The following table gives the Fermi velocity and lattice parameter a of 10 crystals of the CsCl type. The values are results of PBEsol calculations carried out in GPAW 26.7.0.

| crystal | mean Fermi velocity (×10⁵ m/s) | a (Å) |
|---|---|---|
| ZnAl | 16.7 | 3.15 |
| CuAg | 12.6 | 3.04 |
| PbBi | 11.7 | 3.92 |
| InAg | 11.6 | 3.41 |
| BePd | 5.7 | 2.80 |
| LuRu | 4.7 | 3.29 |
| NbPt | 4.5 | 3.21 |
| NiRu | 4.2 | 2.88 |
| LuZn | 4.1 | 3.43 |
| HfPb | 3.4 | 3.56 |

The lattice parameter a and the Fermi velocity show no evident connection here. The largest lattice parameter a belongs to PbBi (3.92 Å) and the smallest to BePd (2.80 Å). The lattice parameter a hardly separates InAg (3.41 Å) from LuZn (3.43 Å), yet the Fermi velocity does, at 11.6 ×10⁵ m/s and 4.1 ×10⁵ m/s.